**Calculated isotopically pure lattice thermal conductivity at 300 K and longitudinal speed of sound of crystals that contain selenium**

Below are the isotopically pure lattice thermal conductivity at 300 K and longitudinal speed of sound of 14 crystals that contain selenium. None of these numbers comes from experiment. They were all calculated in VASP 6.6.1 at the PBEsol level.

```
crystal	lattice thermal conductivity at 300 K, single isotopes (W/(m K))	longitudinal speed of sound (km/s)
FeSeS (P2_12_12)	23.30	6.911
La2SeO2 (P-3m1)	10.64	5.129
Na4SeS (P4/mmm)	3.60	4.664
K6SeS2 (I4/mmm)	2.19	3.958
Cd4Te3Se (P-43m)	4.56	3.297
NaYSe2 (R-3m)	4.12	4.141
InTlSe2 (I4/mcm)	0.62	2.615
AlAgSeS (I2_12_12_1)	0.77	4.280
MgBe3Se4 (P-43m)	32.17	5.373
Zn2BeSe2S (Imm2)	15.68	5.108
InCuSe2 (I-42d)	7.74	4.008
Cd5TeSeS3 (R3m)	3.31	3.759
LiGeBSe4 (I-4)	4.81	3.653
In2CdSe4 (I-4)	3.43	2.999
```

In this set, MgBe3Se4 has the highest isotopically pure lattice thermal conductivity at 300 K: 32.17 W/(m K). InTlSe2 lies at the other end, with 0.62 W/(m K). A rough rule holds in this set. A higher isotopically pure lattice thermal conductivity at 300 K tends to come with a higher longitudinal speed of sound. Treat it as a tendency only. Here is a case that breaks the rule. Cd4Te3Se has an isotopically pure lattice thermal conductivity at 300 K of 4.56 W/(m K), AlAgSeS one of 0.77 W/(m K). So the isotopically pure lattice thermal conductivity at 300 K is higher for Cd4Te3Se. Its longitudinal speed of sound is 3.297 km/s, though, and that is lower than 4.280 km/s for AlAgSeS.